# Minimum optical phonon frequency, formation energy, mean nearest-neighbour distance and Poisson's ratio of crystals that contain gallium

The numbers in this table are calculated, not measured: minimum optical phonon frequency, formation energy, mean nearest-neighbour distance and Poisson's ratio for 17 crystals that contain gallium, from MACE-MPA-0+D3(BJ) runs in MACE.

\begin{tabular}{lrrrrr}
\hline
crystal & structure & min. optical phonon at Γ (cm⁻¹) & formation energy (eV/atom) & mean nearest-neighbour distance (Å) & Poisson's ratio \\
\hline
GaAlSb2 & P-4m2 & 59.4 & -0.1026 & 2.6537 & 0.30 \\
Ga3In5Te8 & P3m1 & 11.5 & -0.2935 & 2.7098 & 0.24 \\
GaCuS2 & R-3m & 75.9 & -0.4491 & 2.1917 & 0.38 \\
GaInSe2 & Pmn2\_1 & 20.5 & -0.5453 & 2.5240 & 0.25 \\
Ga4TeSeS2 & P3m1 & 25.5 & -0.5603 & 2.4299 & 0.25 \\
AlGaSe3 & R32 & 53.5 & -0.6266 & 2.5130 & 0.35 \\
GaInS2 & P3m1 & 23.0 & -0.6426 & 2.4478 & 0.23 \\
AlGaSeS & P3m1 & 28.9 & -0.7160 & 2.3906 & 0.23 \\
Lu2AlGaIn2N6 & Pm & 85.7 & -0.8694 & 2.1861 & 0.28 \\
AlGaS3 & R32 & 85.4 & -0.8935 & 2.3781 & 0.34 \\
AlGa2N3 & Imm2 & 160.1 & -0.9343 & 1.9080 & 0.25 \\
Lu2GaInSe6 & P-6m2 & -91.8 & -1.0683 & 2.6374 & 0.40 \\
AlGaAu2O4 & R-3m & 56.4 & -1.6764 & 2.0070 & 0.33 \\
AlGaCu2O4 & P-3m1 & 60.4 & -1.8494 & 1.8866 & 0.32 \\
YGaIn2O6 & R3 & 132.6 & -2.3276 & 2.0730 & 0.33 \\
LuGa3O6 & Cm & 68.2 & -2.5138 & 1.8976 & 0.32 \\
Lu2GaBiO6 & P-6m2 & -177.1 & -2.7046 & 2.1008 & 0.36 \\
\hline
\end{tabular}

- Of all crystals in the table, Ga3In5Te8 has the largest mean nearest-neighbour distance (2.7098 Å) and AlGaCu2O4 the smallest mean nearest-neighbour distance (1.8866 Å).
- In most cases the crystal with the larger mean nearest-neighbour distance also has the higher formation energy.
- Compare Lu2GaInSe6 with GaCuS2: mean nearest-neighbour distance is 2.6374 Å and 2.1917 Å, formation energy is −1.0683 eV/atom and −0.4491 eV/atom. So Lu2GaInSe6 has the larger mean nearest-neighbour distance but the lower formation energy.

If a frequency in this table is negative, read it as imaginary. An imaginary frequency means the structure, in this form, is not stable. Calculations of this kind don't show whether all of these crystals can be made, and some exist only on paper.